This table summarises the maximum atomic spin moment and volume per atom of 8 crystals of space group P2/c. The values are not measured but were calculated with PBE+U in VASP.

| crystal | max. spin moment of an atom (μB) | volume per atom (Å³) |
|---|---|---|
| NaVW2O8 | 1.9 | 12.41 |
| CsTiV2O7 | 0.6 | 14.31 |
| NaLi3Cr2O6 | 2.1 | 9.37 |
| V3Ag2BiO8 | 1.9 | 13.07 |
| MnWO4 | 4.6 | 12.19 |
| Cs2V2OF10 | 0.0 | 20.23 |
| LuFeRe2O8 | 3.7 | 12.06 |
| Mn3GaAg2O8 | 4.1 | 11.96 |

Within this set, the largest volume per atom belongs to Cs2V2OF10 (20.23 Å³), while the smallest volume per atom is found for NaLi3Cr2O6 (9.37 Å³). In general, the maximum atomic spin moment decreases as the volume per atom increases, although the correspondence is not strict. MnWO4 departs from this tendency. Its volume per atom is larger than that of NaLi3Cr2O6 (12.19 Å³ against 9.37 Å³), yet its maximum atomic spin moment is larger (4.6 μB against 2.1 μB). A mean volume per atom of 15.01 Å³ is found for the 4 crystals that contain vanadium, as against 11.39 Å³ for the rest of the table.